Point defects in crystals that contain carbon: distance to the site's neighbours, maximum gap near the Fermi level and change in volume per atom

The 8 point defects in crystals that contain carbon in the table are listed with their distance to the site's neighbours, maximum gap near the Fermi level and change in volume per atom. These were obtained from calculations with PBEsol in Quantum ESPRESSO.

```
crystal   crystal structure                      defect  mean distance to neighbours (Å)  max. gap near the Fermi level (eV)  change in volume (%)
SnC                  P6_3mc  Sb-doped, cell of 32 atoms                            2.166                                 0.7                  0.51
TiSiC2               P6_3mc  Hf-doped, cell of 32 atoms                            2.112                                 1.1                  1.50
TiSi2C3                P3m1  Hf-doped, cell of 48 atoms                            2.095                                 1.1                  1.05
Na2PdC2               P-3m1  Ag-doped, cell of 30 atoms                            2.000                                 0.6                  0.32
TiC             zinc blende                     6.25% N                            1.997                                 0.3                 -0.69
Mg2C3                  Pnnm                     16.7% O                            1.995                                 0.8                  1.23
SiC                  P6_3mc                       25% B                            1.908                                 0.4                 -5.17
ZnCdC2O6                R-3                      25% Ga                            1.765                                 2.4                  4.87
```

The maximum gap near the Fermi level and the change in volume per atom tend to rise together. Hf-doped TiSi2C3 and Mg2C3 with 16.7% O run against this tendency. Hf-doped TiSi2C3 has the larger maximum gap near the Fermi level, 1.1 eV against 0.8 eV, but its change in volume per atom, 1.05 %, is smaller than the 1.23 % of Mg2C3 with 16.7% O.